Computed effective electron mass and band gap across crystals of four elements

Calculations with PBE in SIESTA 5.4.2 gave the effective electron mass and band gap shown here. The set covers 10 crystals of four elements. The mean atomic mass is not a calculated result. It follows from the formula.

| crystal | structure | electron mass (mₑ) | band gap (eV) | mean atomic mass (u) |
|---|---|---|---|---|
| Ba3Mn4PbO12 | P-3m1 | 0.472 | 0.56 | 51.55 |
| Ba3CaMn4O12 | P-3m1 | 0.676 | 0.57 | 43.19 |
| ZrHf2SiSe8 | Cm | 0.394 | 0.58 | 92.34 |
| Cs3Na3Br2O2 | Fmmm | 0.333 | 0.96 | 65.95 |
| NaMn2InTe4 | I-42m | 0.929 | 1.19 | 94.76 |
| Ta3NbN4O4 | Cm | 1.492 | 1.96 | 62.98 |
| SrZrAl6O12 | C2 | 1.931 | 3.13 | 26.64 |
| BaZr2GeO6 | Pmm2 | 0.999 | 3.15 | 48.84 |
| Sr2TaGaO6 | I4/m | 1.359 | 4.02 | 52.19 |
| YScSi2O7 | C2/m | 2.198 | 4.44 | 27.46 |

The effective electron mass spans from 0.333 mₑ for Cs3Na3Br2O2 to 2.198 mₑ for YScSi2O7. In most cases, where the effective electron mass is larger, the band gap is larger. Ba3Mn4PbO12 goes against this. Its effective electron mass is larger than that of Cs3Na3Br2O2 (0.472 mₑ against 0.333 mₑ). Yet its band gap is smaller (0.56 eV against 0.96 eV).